For 6 hydrogen interstitials, we report the defect formation energy and density of states near the Fermi level as obtained from calculations with PBE, run in VASP.

```
crystal	crystal structure	defect	defect formation energy (eV)	DOS within 0.4 eV of the Fermi level (states/eV per atom)
HfWCN	P3m1	H interstitial, cell of 37 atoms	-0.3	0.3
Ni	R-3m	H interstitial, +1.6% biaxial strain in the (111) plane, cell of 28 atoms	0.0	1.5
YCoIrSi2	I-4m2	H interstitial, cell of 26 atoms	0.3	0.5
Cd5Cu2	P6_3/mmc	H interstitial, cell of 29 atoms	0.6	0.2
LiHg	CsCl type	H interstitial, cell of 33 atoms	0.6	0.3
Ti2O3	R-3c	H interstitial, cell of 41 atoms	1.5	0.6
```

The defect formation energies do not follow the densities of states near the Fermi level in any clear way across this set. The density of states near the Fermi level is highest for the H interstitial in Ni, with 1.5 states/eV per atom, and lowest for the H interstitial in Cd5Cu2, with 0.2 states/eV per atom.